Crystals with the rock-salt structure and their calculated Fermi velocity and lattice parameter a

Listed here are 13 crystals with the rock-salt structure together with their Fermi velocity and lattice parameter a, which were computed with optB86b-vdW using VASP.

| crystal | mean Fermi velocity (×10⁵ m/s) | a (Å) |
|---|---|---|
| CoO | 1.3 | 4.1834 |
| TiC | 5.6 | 4.3190 |
| MoC | 5.8 | 4.3578 |
| NiSi | 8.1 | 4.7250 |
| CdO | 2.2 | 4.7366 |
| AgF | 2.1 | 4.9292 |
| NbGe | 4.7 | 5.2564 |
| HfGe | 4.7 | 5.4172 |
| SnP | 13.2 | 5.5716 |
| InS | 7.6 | 5.6433 |
| SnAs | 14.0 | 5.7728 |
| InSe | 8.4 | 5.8756 |
| MgSn | 9.7 | 5.9513 |

At one end of the range stands MgSn, whose lattice parameter a of 5.9513 Å is the largest in the table, and at the other end CoO, with 4.1834 Å. The Fermi velocity and the lattice parameter a tend to rise together: where the Fermi velocity is higher, the lattice parameter a is mostly larger too. The tendency does not hold for every pair. TiC has the higher Fermi velocity (5.6 ×10⁵ m/s against 2.1 ×10⁵ m/s for AgF), yet its lattice parameter a of 4.3190 Å is smaller than that of AgF, at 4.9292 Å. The 3 crystals that contain tin have a mean lattice parameter a of 5.7652 Å, while the remaining ones average 4.9444 Å.